I ran PBEsol calculations in VASP for 10 films that contain palladium, and the table collects their density of states near the Fermi level, work function and surface energy.

```
crystal,crystal structure,film,DOS within 0.2 eV of the Fermi level (states/eV per atom),work function (eV),surface energy (J/m²)
Ni4PdPt2(11-20),R3m,5.3 Å,1.913,4.97,2.3
Co3Pd2(110),I4/mmm,7.4 Å,1.075,4.89,2.2
Pd6Si2Ge(10-10),P-62m,5.7 Å,0.313,4.83,1.7
Ni2Pd4Si3(010),Amm2,10.6 Å,0.306,4.80,2.1
Fe3CoNiPd(010),Cm,3.6 Å,1.212,4.73,2.5
CoPdGe2(001),P2_1,4.9 Å,0.709,4.68,0.9
ZnAlPd(110),half-Heusler,10.4 Å,0.424,4.37,1.2
TiPdSi2(100),Pmn2_1,9.8 Å,0.462,4.37,1.3
NiPdSn2(100),Pmn2_1,5.8 Å,0.574,4.33,1.3
Mn2AgPdAs2(001),P-4m2,13.0 Å,0.427,4.15,0.7
```

Surface energy ranges from 0.7 J/m² for Mn2AgPdAs2(001) up to 2.5 J/m² for Fe3CoNiPd(010). As a rule, the higher the surface energy, the larger the work function, although the trend is not strict.

One case against the trend: for NiPdSn2(100) the surface energy is 1.3 J/m² and the work function is 4.33 eV, for CoPdGe2(001) the surface energy is 0.9 J/m² and the work function is 4.68 eV. The higher surface energy here comes with the smaller work function. I also found Fe3CoNiPd(010) and Co3Pd2(110) going against it. With 2.5 J/m² against 2.2 J/m², Fe3CoNiPd(010) has a higher surface energy than Co3Pd2(110), while its work function of 4.73 eV is smaller than that of Co3Pd2(110), which is 4.89 eV. Mean surface energy: 2.0 J/m² for the 4 crystals that contain nickel, 1.3 J/m² for all others.